Below are the density and volume per atom of 13 crystals of space group Amm2. The values are results of PBEsol calculations carried out with VASP 6.6.1.

```
crystal,density (g/cm³),volume per atom (Å³)
GaFe4Os2Sn,12.4,13.3
Cu2Ag3AuSn2,10.9,16.9
Mn2NiPd3Ge3,9.3,14.0
Nb2CN,8.2,10.8
SrCaTa2O6,8.0,12.1
Ti3CoPd2Ge3,8.0,14.6
NbAlRu,8.0,15.3
ZrWSi3Ge,7.9,15.0
ZnCu5BiAsP2,7.7,15.7
SnPbBiSbCl2O4,7.1,18.4
Cu6BiSbTe8,6.5,27.5
AlIn3BiAs3,5.8,29.0
TaNb2VO10,4.2,16.3
```

There is a tendency for the density to be lower in crystals whose volume per atom is larger. The trend is broken by Cu2Ag3AuSn2 and SrCaTa2O6. With 16.9 Å³, Cu2Ag3AuSn2 has a larger volume per atom than SrCaTa2O6 with 12.1 Å³, but the density of Cu2Ag3AuSn2 (10.9 g/cm³) is higher than that of SrCaTa2O6 (8.0 g/cm³). Cu2Ag3AuSn2 takes up more volume per atom than SrCaTa2O6, yet it has the higher density. The explanation is the mean atomic mass, which is 110.6 u for Cu2Ag3AuSn2 and only 58.6 u for SrCaTa2O6. The largest volume per atom in the table is that of AlIn3BiAs3, 29.0 Å³, and the smallest is that of Nb2CN, 10.8 Å³.